## Net spin moment per atom and volume per atom, computed for crystals of space group P4mm

Here are 12 crystals of space group P4mm, and for each one we've got the net spin moment per atom and volume per atom, computed with PBE using GPAW. Keep in mind that volumes from PBE are usually a little larger than measured ones, which makes the densities a little too low. The calculations say nothing about whether each of these crystals can be made, and some of them exist only on paper.

| crystal | net moment per atom (μB) | volume per atom (Å³) |
|---|---|---|
| MnFeCoNi9 | 1.123 | 11.2 |
| Mn2FeCo | 1.698 | 11.5 |
| Co3PtSi4 | 0.149 | 12.3 |
| FeCo2Pd | 1.634 | 12.4 |
| CoNiCuPt | 0.608 | 12.5 |
| CrFeNiPt | 0.898 | 12.6 |
| Ni2PdPt | 0.480 | 13.3 |
| MnAlNiPd | 1.058 | 13.6 |
| TiAlCoAg | 0.182 | 14.7 |
| CeTi2Ga2Sb | 0.144 | 21.6 |
| CeTi2Ge2Sb | 0.163 | 21.7 |
| Ta3VS10 | 0.072 | 33.5 |

Of all the crystals listed, Mn2FeCo comes out with the largest net spin moment per atom, 1.698 μB, while Ta3VS10 has the smallest, 0.072 μB. Crystals with a larger volume per atom mostly have a smaller net spin moment per atom. MnAlNiPd and Co3PtSi4 don't follow the trend. The volume per atom of MnAlNiPd is 13.6 Å³, that of Co3PtSi4 12.3 Å³, yet MnAlNiPd has the larger net spin moment per atom: 1.058 μB against 0.149 μB. The 4 crystals that contain iron have a mean net spin moment per atom of 1.338 μB, the rest 0.357 μB. If you only looked at volume per atom, you'd call FeCo2Pd (12.4 Å³) and CrFeNiPt (12.6 Å³) alike. Their net spin moment per atom of 1.634 μB and 0.898 μB says otherwise.